For 18 crystals that contain titanium, the table lists band gaps as calculated at the WC level in Quantum ESPRESSO. Before these calculations, I relaxed all structures with PBEsol. The mean atomic mass needs no calculation. I derived it from the formula of each crystal.

<table>
<tr><th>crystal</th><th>band gap (eV)</th><th>mean atomic mass (u)</th></tr>
<tr><td>TiW3CN3 (P3m1)</td><td>0.00</td><td>81.7</td></tr>
<tr><td>Ti6AgIr (Pm-3)</td><td>0.00</td><td>73.4</td></tr>
<tr><td>Ti3Nb3Ga2 (Pmm2)</td><td>0.00</td><td>70.2</td></tr>
<tr><td>TiSnPb2O6 (Amm2)</td><td>2.19</td><td>67.7</td></tr>
<tr><td>HfTiSnPbO6 (F-43m)</td><td>2.02</td><td>64.8</td></tr>
<tr><td>SrTiSnPbO6 (P4mm)</td><td>1.77</td><td>55.7</td></tr>
<tr><td>Sr2ZrTi2SnPb2O12 (I4mm)</td><td>1.81</td><td>54.4</td></tr>
<tr><td>SrTi2PbO6 (Pmm2)</td><td>2.08</td><td>48.7</td></tr>
<tr><td>SrTi2PbO6 (I-42m)</td><td>1.89</td><td>48.7</td></tr>
<tr><td>ZrTi2NiSi4 (Pm)</td><td>0.00</td><td>44.7</td></tr>
<tr><td>BaSrTi2O6 (Pmm2)</td><td>1.99</td><td>41.7</td></tr>
<tr><td>ZrHfTi2O8 (P2)</td><td>2.84</td><td>41.1</td></tr>
<tr><td>Ti3MnS6 (R-3)</td><td>0.00</td><td>39.1</td></tr>
<tr><td>SrTiO3 (Amm2)</td><td>1.91</td><td>36.7</td></tr>
<tr><td>Ti2MnSnO6 (R3)</td><td>1.24</td><td>36.5</td></tr>
<tr><td>Ti3AlC2 (P6_3/mmc)</td><td>0.00</td><td>32.4</td></tr>
<tr><td>Ti3CN2 (I4/mmm)</td><td>0.00</td><td>30.6</td></tr>
<tr><td>ZrTi3O8 (C222)</td><td>2.27</td><td>30.2</td></tr>
</table>

Ti3CN2 and ZrTi3O8 have nearly the same mean atomic mass (30.6 u and 30.2 u) but clearly different band gap (0.00 eV and 2.27 eV). I see no clear relation between mean atomic mass and band gap in this table. Taking only the 11 crystals that contain oxygen, the mean band gap is 2.00 eV, compared with 0.00 eV for all other entries.